## Electron affinity and surface energy for films with (010) faces

Using SIESTA with PBEsol, we calculated the electron affinity and surface energy of 10 films with (010) faces, and the results are collected in the table.

```
crystal          crystal structure    film  electron affinity (eV)  surface energy (J/m²)
Ga3InN4(010)                    Cm   8.2 Å                    4.32                  1.675
OsSe2(010)                    Pnnm   6.0 Å                    4.97                  1.359
Al5InP6(010)                    Cm  17.6 Å                    4.49                  1.028
Ta2O5(010)                    Pmmn  13.0 Å                    4.61                  0.834
PdSeS(010)              P2_12_12_1   8.6 Å                    4.74                  0.651
ZrO2(010)                     Pnma   4.0 Å                    2.41                  0.597
Ga3InSbAs3(010)                 Cm  10.4 Å                    4.06                  0.581
Bi2O3(010)                  P2_1/c  16.2 Å                    3.13                  0.523
Mg2ZnHgSe4(010)                 Cm   4.2 Å                    3.37                  0.392
Sn2TeS(010)                     Cm   4.3 Å                    3.64                  0.276
```

Values of electron affinity range from 2.41 eV for ZrO2(010) up to 4.97 eV for OsSe2(010). Electron affinity and surface energy tend to rise together here: where the electron affinity is larger, the surface energy is usually higher too. Consider PdSeS(010) and Ga3InN4(010). Although the electron affinity of PdSeS(010) is larger (4.74 eV against 4.32 eV), its surface energy is lower: 0.651 J/m² against 1.675 J/m². The comparison of Sn2TeS(010) with ZrO2(010) runs against the tendency too: electron affinity is 3.64 eV for Sn2TeS(010) and 2.41 eV for ZrO2(010), so Sn2TeS(010) has the larger electron affinity, but surface energy is 0.276 J/m² for Sn2TeS(010) and 0.597 J/m² for ZrO2(010), which makes it lower for Sn2TeS(010). The 3 crystals that contain oxygen have a mean electron affinity of 3.38 eV, the others one of 4.23 eV.